## Results for films with (110) faces that contain vanadium: density of states near the Fermi level and mean nearest-neighbour distance

The density of states near the Fermi level and mean nearest-neighbour distance shown here for 12 films with (110) faces that contain vanadium come from r2SCAN calculations run in the unnamed code.

| crystal | crystal structure | film | DOS within 0.2 eV of the Fermi level (states/eV per atom) | mean nearest-neighbour distance (Å) |
|---|---|---|---|---|
| VO2(110) | rutile | 12.8 Å | 0.29 | 1.83 |
| V4SeO7(110) | – | 13 Å, Se at the surface | 0.34 | 1.92 |
| V3GeN(110) | Cmcm | 8.6 Å | 0.79 | 2.03 |
| TaVC2(110) | P4/mmm | 4.4 Å | 0.45 | 2.06 |
| TiVC2(110) | P4/mmm | 16.8 Å | 0.36 | 2.07 |
| TiVSi2Ge2(110) | F222 | 4.1 Å | 0.46 | 2.41 |
| VRu(110) | CsCl type | 4.2 Å | 0.98 | 2.47 |
| V2In(110) | I4/mmm | 8.9 Å | 0.96 | 2.49 |
| V(110) | bcc | 12.6 Å | 1.58 | 2.51 |
| V8Au(110) | I4/mmm | 12.5 Å | 1.25 | 2.54 |
| TiVGe4(110) | F222 | 4.2 Å | 0.42 | 2.57 |
| VRh8(110) | I4/mmm | 11.3 Å | 1.25 | 2.60 |

The mean nearest-neighbour distance ranges from 1.83 Å for VO2(110) up to 2.60 Å for VRh8(110). On the whole, a larger mean nearest-neighbour distance goes along with a higher density of states near the Fermi level in this table.

Compare TiVGe4(110) with VRu(110). Although the mean nearest-neighbour distance of TiVGe4(110) is larger (2.57 Å against 2.47 Å), its density of states near the Fermi level is lower, at 0.42 states/eV per atom against 0.98 states/eV per atom. A further case is TiVC2(110) compared with V3GeN(110). With 2.07 Å against 2.03 Å, the mean nearest-neighbour distance of TiVC2(110) is larger, yet its density of states near the Fermi level is lower: 0.36 states/eV per atom for TiVC2(110) and 0.79 states/eV per atom for V3GeN(110). Although the mean nearest-neighbour distance of V8Au(110) (2.54 Å) is close to that of TiVGe4(110) (2.57 Å), the density of states near the Fermi level is quite different: 1.25 states/eV per atom for V8Au(110) and 0.42 states/eV per atom for TiVGe4(110).